## Surface energy and mean nearest-neighbour distance of films with (001) faces that contain iridium

This table holds calculated surface energy and mean nearest-neighbour distance for 8 films with (001) faces that contain iridium. The calculations used PET-OMAD-S and were run in UPET.

```
crystal       crystal structure    film  surface energy (J/m²)  mean nearest-neighbour distance (Å)
IrRu2(001)                 C2/m  12.5 Å                    3.3                               2.6002
Ir(001)                     fcc   3.8 Å                    3.0                               2.5816
IrMo(001)                  Pmma  19.2 Å                    2.6                               2.6863
NbIrSi(001)                Pnma   3.6 Å                    2.6                               2.4457
NbIrGe(001)                Pnma  14.9 Å                    2.5                               2.5231
TiIrSi2(001)             P2_1/m  12.0 Å                    2.2                               2.4007
CoIrSi2(001)               P2_1   9.2 Å                    1.7                               2.3321
Ba2IrO4(001)             I4/mmm   6.5 Å                    0.5                               2.2339
```

The surface energy ranges from 0.5 J/m² for Ba2IrO4(001) to 3.3 J/m² for IrRu2(001). A larger mean nearest-neighbour distance tends to go with a higher surface energy. This is a tendency, not a strict rule. The tendency does not hold for IrMo(001) and Ir(001). Here IrMo(001) has the larger mean nearest-neighbour distance, 2.6863 Å against 2.5816 Å, but a lower surface energy, 2.6 J/m² against 3.0 J/m².